Summary of minimum optical phonon frequency, formation energy and maximum zone-centre phonon frequency without LO shift for crystals that contain gallium

Using GPAW with PBEsol+D3(BJ), we calculated the minimum optical phonon frequency, formation energy and maximum zone-centre phonon frequency without LO shift of 9 crystals that contain gallium. The table summarizes the values.

| crystal | min. optical phonon at Γ (cm⁻¹) | formation energy (eV/atom) | max. phonon at Γ, no LO shift (cm⁻¹) |
|---|---|---|---|
| Ga4C (Pm-3m) | -70 | 0.64 | 460.4 |
| GaBSbP (P3m1) | 70 | 0.00 | 685.4 |
| GaBP2 (P3m1) | 103 | -0.10 | 720.4 |
| GaBP2 (R3m) | 114 | -0.11 | 734.9 |
| GaInP2 (P3m1) | 56 | -0.22 | 371.1 |
| LiGa (Fd-3m) | 191 | -0.39 | 391.5 |
| Ga4Te2SeS (P3m1) | 26 | -0.40 | 309.1 |
| SrGa2 (P6/mmm) | 74 | -0.53 | 237.9 |
| Li2Ga2TeSe3 (C2) | 54 | -0.77 | 386.6 |

The formation energy ranges from -0.77 eV/atom for Li2Ga2TeSe3 to 0.64 eV/atom for Ga4C. In most cases, a higher maximum zone-centre phonon frequency without LO shift goes together with a higher formation energy. Compare GaBP2 (R3m) and Ga4C: the maximum zone-centre phonon frequency without LO shift is higher for GaBP2 (R3m) (734.9 cm⁻¹ as opposed to 460.4 cm⁻¹), yet the formation energy of GaBP2 (R3m) is lower, at -0.11 eV/atom against 0.64 eV/atom. Another exception is Li2Ga2TeSe3 compared with Ga4Te2SeS. The maximum zone-centre phonon frequency without LO shift of Li2Ga2TeSe3 is higher, at 386.6 cm⁻¹ versus 309.1 cm⁻¹, but its formation energy (-0.77 eV/atom) is lower than that of Ga4Te2SeS (-0.40 eV/atom). A negative entry among the phonon frequencies should be read as an imaginary frequency. It indicates that the structure is not stable in this form.